The table lists the defect formation energy and maximum gap near the Fermi level of 14 point defects in crystals that contain sulfur, calculated with PBE+D3(BJ) in ABINIT.

```
crystal    crystal structure                                                                                    defect  defect formation energy (eV)  max. gap near the Fermi level (eV)
Al2SeS                 P-6m2                S interstitial, +1.5% biaxial strain in the (0001) plane, cell of 33 atoms                          -1.1                                1.16
Ga4Te3S                 P3m1  S-on-Te antisite (site 3 of 3), −2% biaxial strain in the (0001) plane, cell of 32 atoms                          -0.9                                0.45
Ga4Te2SeS               P3m1                                          S-on-Te antisite (site 2 of 2), cell of 32 atoms                          -0.9                                0.43
Ga4TeSeS2                R3m                                                        S-on-Se antisite, cell of 32 atoms                          -0.3                                0.30
SnSeS                 P6_3mc              S-on-Se antisite, +1.6% biaxial strain in the (0001) plane, cell of 24 atoms                          -0.2                                0.47
Sn4Se3S5                  Cm                                          Se-on-S antisite (site 1 of 5), cell of 24 atoms                           0.3                                0.56
BiSCl                   Pnma                                                          H interstitial, cell of 25 atoms                           1.1                                1.54
Se5S                      C2                                                Se vacancy (site 3 of 3), cell of 35 atoms                           1.3                                0.41
Sn3Se5S                 P3m1                                                               S vacancy, cell of 35 atoms                           1.5                                0.36
InSb3S6                  R3m                                                 S vacancy (site 1 of 6), cell of 29 atoms                           1.5                                0.29
Al4TeSe2S               P3m1                                                              Te vacancy, cell of 31 atoms                           1.8                                0.68
Bi4Te3S3                  Cm                                                 S vacancy (site 2 of 3), cell of 29 atoms                           2.2                                0.56
Al4SeS3                 P3m1                                                              Se vacancy, cell of 31 atoms                           2.9                                0.90
Al4Se3S                 P3m1                                                Se vacancy (site 3 of 3), cell of 31 atoms                           3.3                                0.72
```

The maximum gap near the Fermi level is largest for the H interstitial in BiSCl and smallest for the S vacancy in InSb3S6. The data give no clear sign that the maximum gap near the Fermi level depends on the defect formation energy. The 4 crystals that contain aluminium have a mean maximum gap near the Fermi level of 0.86 eV, compared with 0.54 eV for the others.